Using PET-OMat-S+D3(BJ) in UPET 0.3.1, we calculated the lattice parameter a and density of 9 crystals of space group I-42d that contain selenium, and the results are listed below. Mean atomic mass needs no calculation of the crystal. It is fixed by the formula.

| crystal | mean atomic mass (u) | a (Å) | density (g/cm³) |
|---|---|---|---|
| KInSe2 | 78 | 7.5786 | 4.07 |
| Mg2TeSe | 64 | 6.1672 | 3.63 |
| SiSe2 | 62 | 5.7577 | 4.08 |
| NaInSe2 | 74 | 6.8448 | 4.17 |
| LiAlSe2 | 48 | 5.7804 | 3.54 |
| InAgSe2 | 95 | 6.1332 | 5.69 |
| Hg2TeSe | 152 | 6.3681 | 7.82 |
| LiInSe2 | 70 | 5.9175 | 4.54 |
| Cd2TeSe | 108 | 6.3275 | 5.67 |

In most cases, the crystals with a higher mean atomic mass also show a larger lattice parameter a. Exceptions exist. Take InAgSe2: its mean atomic mass, 95 u, is higher than that of NaInSe2, 74 u. Yet its lattice parameter a, 6.1332 Å, is smaller than that of NaInSe2, 6.8448 Å.